Using VASP with PBE, I calculated the net spin moment per atom and mean nearest-neighbour distance of 8 films with (11-20) faces, and these are the values.

| crystal | crystal structure | film | net moment per atom (μB) | mean nearest-neighbour distance (Å) |
|---|---|---|---|---|
| Cr2SbAs(11-20) | P-6m2 | 3.8 Å | 1.489 | 2.53 |
| CoPt(11-20) | R-3m | 8.1 Å | 1.151 | 2.54 |
| FeCo(11-20) | WC type | 5.0 Å | 2.265 | 2.40 |
| Co2Ir(11-20) | CdI2 type | 6.6 Å | 1.315 | 2.42 |
| CoNi2(11-20) | – | 8 Å, Co at the surface | 1.042 | 2.38 |
| MnCdS2(11-20) | R3m | 8.2 Å | 1.250 | 2.40 |
| AlCoAg(11-20) | P3m1 | 5.6 Å | 0.462 | 2.45 |
| MnCoS2(11-20) | R-3m | 5.3 Å | 1.185 | 2.27 |

Knowing the net spin moment per atom of a crystal here says little about its mean nearest-neighbour distance.